### Computed density and minimum optical phonon frequency across crystals that contain zirconium

Below are 15 crystals that contain zirconium with their density and minimum optical phonon frequency. All values were calculated with PET-MAD-S 1.6 using UPET.

```
crystal       structure  density (g/cm³)  min. optical phonon at Γ (cm⁻¹)
ZrHf4N5            R-3m             12.4                            79.34
ZrWN                 Cm             11.7                            90.35
ZrHfTa2Si4         Pmmm              9.2                           -81.42
Zr2HfNb2N5           Cm              8.8                           113.81
ZrMo4N5            Immm              8.5                          -247.14
ZrNi2       cubic Laves              8.3                           100.52
ZrCdN2             R-3m              7.5                            90.92
Zr2HfNbSi4         Pmmm              6.7                          -103.63
ZrHfTi2O8          Cmm2              5.9                            34.12
SrZrN2             R-3m              5.9                           101.62
ZrTiSiGe           Pmmm              5.9                          -108.37
ZrVSi2           Pmc2_1              5.4                           136.94
ZrSi3Ge4             Pm              5.0                            42.74
ZrSiGe2            P3m1              4.3                           -33.87
ZrMoSe5            I4mm              3.4                           -44.33
```

The data show no evident relation between the minimum optical phonon frequency and the density. ZrVSi2 has the highest minimum optical phonon frequency (136.94 cm⁻¹), while ZrMo4N5 has the lowest minimum optical phonon frequency (-247.14 cm⁻¹).

In the table of phonon frequencies, a negative value stands for an imaginary frequency. Any such value means the structure is unstable as given.